**Calculated volumes per atom of crystals of two elements**

The table below lists the volumes per atom of 9 crystals of two elements, as calculated with PBE in VASP. Unlike the other quantities, the mean atomic mass is not calculated but derived from the chemical formula.

```
crystal	structure	mean atomic mass (u)	volume per atom (Å³)
HfC	P6/mmm	95.3	17.9
Na2Hg	P6_3/mmc	82.2	28.6
LiTa3	Cu3Au type	137.4	17.2
NaLi2	CdI2 type	12.3	25.5
Na3Cl2	Cmmm	28.0	25.3
Si4B	I4_1/a	24.6	17.0
Si7Sn	Im-3m	39.4	16.6
CsRe	CsCl type	159.6	25.0
LuY2	cubic Laves	117.6	33.0
```

Comparing the volume per atom with the mean atomic mass across the table reveals no consistent pattern. At the extremes of the table are LuY2, whose volume per atom of 33.0 Å³ is the largest volume per atom listed, and Si7Sn, whose volume per atom of 16.6 Å³ is the smallest volume per atom. Of the crystals in the table, 3 contain sodium. Their mean volume per atom is 26.5 Å³, while that of the remaining crystals is 21.1 Å³.